Values of mean nearest-neighbour distance, band gap and work function are given for 18 films with (11-20) faces. All were obtained from r2SCAN calculations performed with VASP.

\begin{tabular}{lrrrrr}
\hline
crystal & crystal structure & film & mean nearest-neighbour distance (Å) & band gap (eV) & work function (eV) \\
\hline
Ba2N(11-20) & R-3m & 7.9 Å & 2.511 & 0.0 & 1.85 \\
Zr2CS(11-20) & P6\_3/mmc & 8.5 Å & 2.334 & 0.0 & 3.12 \\
BaAlSi(11-20) & P-6m2 & 8.6 Å & 2.798 & 0.0 & 3.24 \\
Hf2TiCN2(11-20) & P3m1 & 4.7 Å & 2.114 & 0.0 & 3.27 \\
MgZr(11-20) & R-3m & 6.1 Å & 2.937 & 0.0 & 3.38 \\
CaSi2(11-20) & R-3m & 7.6 Å & 2.540 & 0.0 & 3.57 \\
NbVCO(11-20) & R3m & 6.1 Å & 1.981 & 0.0 & 3.61 \\
Ta2CN(11-20) & P3m1 & 9.7 Å & 2.026 & 0.0 & 3.86 \\
MgReN2(11-20) & P6\_3/mmc & 4.3 Å & 1.893 & 0.0 & 4.06 \\
HfTaN2(11-20) & P-6m2 & 7.5 Å & 2.112 & 0.0 & 4.21 \\
GePbC(11-20) & P-3m1 & 7.7 Å & 2.006 & 0.0 & 4.33 \\
AgRu(11-20) & R-3m & 5.4 Å & 2.595 & 0.0 & 4.40 \\
CuAuSnBi(11-20) & P3m1 & 4.4 Å & 2.588 & 0.0 & 4.40 \\
InAgSn(11-20) & P3m1 & 3.5 Å & 2.733 & 0.0 & 4.45 \\
InNiAg(11-20) & P3m1 & 6.6 Å & 2.659 & 0.0 & 4.48 \\
NiCuSb2(11-20) & P-3m1 & 8.1 Å & 2.512 & 0.0 & 4.60 \\
IrRu(11-20) & R-3m & 4.0 Å & 2.520 & 0.0 & 4.61 \\
Ag2O(11-20) & CdI2 type & 7.7 Å & 2.261 & 0.0 & 5.14 \\
\hline
\end{tabular}

For these crystals, the work function and the mean nearest-neighbour distance appear unrelated. Although their work function is almost equal, 4.33 eV for GePbC(11-20) and 4.40 eV for AgRu(11-20), the two differ clearly in mean nearest-neighbour distance: 2.006 Å against 2.595 Å.